Table of minimum direct gap, density, effective electron mass and effective hole mass for crystals that contain tellurium

The table lists the minimum direct gap, density, effective electron mass and effective hole mass of 7 crystals that contain tellurium. All values were calculated with PBEsol+D3(BJ) in GPAW 26.7.0.

| crystal | minimum direct gap (eV) | density (g/cm³) | electron mass (mₑ) | hole mass (mₑ) |
|---|---|---|---|---|
| Li2Ga2TeS3 (C2) | 2.53 | 3.7 | 0.340 | 0.53 |
| Ga2Au2TeS3 (C2) | 0.93 | 7.2 | 0.205 | 0.46 |
| Li2Ga2TeSe3 (C2) | 2.06 | 4.5 | 0.232 | 0.39 |
| Al2Te3 (R3) | 0.92 | 5.0 | 0.274 | 0.39 |
| Zn4TeSe2S (P3m1) | 0.44 | 5.4 | 0.121 | 0.27 |
| Ga2Cu2TeS3 (C2) | 0.64 | 5.1 | 0.106 | 0.26 |
| ZnTe (zinc blende) | 1.44 | 6.0 | 0.093 | 0.19 |

Of all the crystals, Li2Ga2TeS3 has the largest effective hole mass. It is 0.53 mₑ. At the other end stands ZnTe, with 0.19 mₑ. There is a trend. A larger effective hole mass tends to go with a larger effective electron mass. Compare Ga2Au2TeS3 and Al2Te3. The effective hole mass is larger for Ga2Au2TeS3, 0.46 mₑ against 0.39 mₑ. Still, the effective electron mass of Ga2Au2TeS3 is smaller, 0.205 mₑ against 0.274 mₑ. Take the 4 crystals that contain gallium. Their effective hole mass is 0.41 mₑ on average. The remaining crystals average 0.28 mₑ.